**Point defects in crystals that contain oxygen: distance to the site's neighbours and change in volume per atom**

Listed here are 9 point defects in crystals that contain oxygen with their distance to the site's neighbours and change in volume per atom, all calculated at the MACE-MPA-0 level using MACE.

```
crystal    crystal structure                                           defect  mean distance to neighbours (Å)  change in volume (%)
In2CdO4               spinel                       Al-doped, cell of 28 atoms                           1.8743                −3.223
GdVO4               I4_1/amd                                         16.7% Ge                           1.7852                −0.134
LiNbO3                   R3c                       Zn-doped, cell of 40 atoms                           2.0638                −0.112
Li2IrReO6                R-3                                         12.5% Zn                           1.9632                 0.930
W3MoO12                   P4                       Nb-doped, cell of 32 atoms                           1.9490                 1.128
TiO2                P4_2/mnm  12.5% Ta, −1% biaxial strain in the (001) plane                           1.9889                 1.505
MgAl2O4                 Cmcm                        P-doped, cell of 70 atoms                           2.2277                 3.026
In3BiO6                   R3                       Pb-doped, cell of 30 atoms                           2.5217                 3.119
InCuO2                  R-3m                       Pb-doped, cell of 28 atoms                           2.4696                 3.470
```

Crystals with a larger change in volume per atom tend to have a larger distance to the site's neighbours as well. The tendency does not hold for Nb-doped W3MoO12 against Zn-doped LiNbO3: the change in volume per atom is larger for Nb-doped W3MoO12 (1.128 % against −0.112 %), whereas its distance to the site's neighbours is smaller (1.9490 Å against 2.0638 Å). Pb-doped InCuO2 has the largest change in volume per atom in the table (3.470 %), and Al-doped In2CdO4 the smallest change in volume per atom (−3.223 %).